We report the effective hole mass, band gap, effective electron mass and volume per atom of 15 crystals of space group R3m. The values were obtained from optB88-vdW calculations in SIESTA.

| crystal | hole mass (mₑ) | band gap (eV) | electron mass (mₑ) | volume per atom (Å³) |
|---|---|---|---|---|
| AlIn4P5 | 0.147 | 0.702 | 0.062 | 25.73 |
| Zn4TeSe3 | 0.229 | 0.439 | 0.079 | 24.71 |
| ZnTe | 0.224 | 1.232 | 0.083 | 29.08 |
| ZnSe | 0.247 | 1.323 | 0.097 | 23.30 |
| Zn4CdSe2S3 | 0.358 | 1.306 | 0.125 | 22.34 |
| GaInS2 | 0.247 | 0.673 | 0.133 | 25.05 |
| InPO3 | 0.763 | 0.578 | 0.146 | 12.21 |
| InBN2 | 0.323 | 0.824 | 0.160 | 10.93 |
| Mg5Se2S3 | 0.784 | 2.824 | 0.231 | 24.82 |
| Al5As3P2 | 0.295 | 1.554 | 0.332 | 22.74 |
| B7Sb3P4 | 0.322 | 0.295 | 0.374 | 14.97 |
| Al2SeS | 0.499 | 1.339 | 0.483 | 24.08 |
| LiInH2F2 | 0.896 | 2.053 | 0.562 | 11.45 |
| WS2 | 0.668 | 1.020 | 0.606 | 18.46 |
| TiSiC2 | 1.415 | 1.287 | 0.788 | 12.05 |

- There is a tendency for the effective hole mass to be larger where the effective electron mass is larger.
- The tendency does not hold for B7Sb3P4 and InPO3. Although B7Sb3P4 has a larger effective electron mass, 0.374 mₑ compared with 0.146 mₑ, its effective hole mass of 0.322 mₑ is smaller than the 0.763 mₑ of InPO3.
- Al5As3P2 and Zn4CdSe2S3 likewise run against the tendency. With 0.332 mₑ, Al5As3P2 has a larger effective electron mass than Zn4CdSe2S3, which has 0.125 mₑ. Nevertheless, the effective hole mass of Al5As3P2 is smaller: 0.295 mₑ versus 0.358 mₑ.
- Across the table, the effective hole mass spans from 0.147 mₑ for AlIn4P5 up to 1.415 mₑ for TiSiC2.
- A mean effective hole mass of 0.265 mₑ is found for the 4 crystals that contain zinc, while the other crystals average 0.578 mₑ.